Electron affinity and band gap of films that contain lithium

The table lists the electron affinity and band gap of 9 films that contain lithium, calculated with PBE in VASP 6.6.1.

```
crystal           crystal structure    film  electron affinity (eV)  band gap (eV)
NaLiC2(100)                    Imm2   8.1 Å                    0.99           3.63
Li2O(111)              antifluorite   5.3 Å                    1.09           2.85
LiI(110)                  rock salt  17.0 Å                    2.11           3.79
LiPbIO(010)                    C2/m   6.1 Å                    2.79           2.85
NaLiAl2S4(11-20)               P3m1   9.6 Å                    3.48           2.31
SrLiSbS3(010)                P2_1/c  12.4 Å                    3.80           1.05
LiZnSb(10-10)                P6_3mc  11.6 Å                    3.95           0.20
LiGaSe2(11-20)                  R3m  16.2 Å                    4.79           0.69
LiBiO3(11-20)                  R-3c   8.2 Å                    7.03           0.17
```

Crystals with a larger band gap mostly have a smaller electron affinity. LiI(110) and NaLiC2(100) run against this tendency. LiI(110) has the larger band gap, 3.79 eV against 3.63 eV, but its electron affinity, 2.11 eV, is larger than the 0.99 eV of NaLiC2(100).